A table of computed mean nearest-neighbour distance, maximum zone-centre phonon frequency without LO shift, density and formation energy for crystals of space group Cmmm

We report the mean nearest-neighbour distance, maximum zone-centre phonon frequency without LO shift, density and formation energy of 12 crystals of space group Cmmm. All values were computed with MACE-MPA-0 in MACE.

| crystal | mean nearest-neighbour distance (Å) | max. phonon at Γ, no LO shift (cm⁻¹) | density (g/cm³) | formation energy (eV/atom) |
|---|---|---|---|---|
| CuGe3Te4 | 2.9034 | 163 | 6.45 | -0.054 |
| TaAsSe4 | 2.5734 | 207 | 6.30 | -0.286 |
| BaEuAl8 | 2.8046 | 346 | 3.76 | -0.248 |
| Ni3RuSi8 | 2.3692 | 355 | 5.00 | -0.362 |
| VCoS4 | 2.2349 | 360 | 4.11 | -0.442 |
| NbAl8CuRh2 | 2.5644 | 395 | 4.52 | -0.332 |
| La3TiBi2O9 | 2.1786 | 630 | 7.29 | -2.338 |
| Ba2CaSn3O9 | 2.2306 | 720 | 6.34 | -2.294 |
| ZrGe3Sn2O9 | 2.0472 | 798 | 5.43 | -1.590 |
| NbSiO4 | 1.8446 | 824 | 5.07 | -2.603 |
| Ca4TiRuO8 | 2.0396 | 832 | 4.05 | -2.719 |
| HfSi2SnO8 | 1.8478 | 842 | 6.55 | -2.639 |

In most cases, the crystals with a larger mean nearest-neighbour distance also have a higher formation energy. Ca4TiRuO8 and NbSiO4 form an exception. Ca4TiRuO8 leads in mean nearest-neighbour distance, with 2.0396 Å against 1.8446 Å. Its formation energy is lower nonetheless, with -2.719 eV/atom against -2.603 eV/atom. ZrGe3Sn2O9 and Ca4TiRuO8 have nearly the same mean nearest-neighbour distance, at 2.0472 Å and 2.0396 Å. Their formation energies differ clearly, at -1.590 eV/atom and -2.719 eV/atom.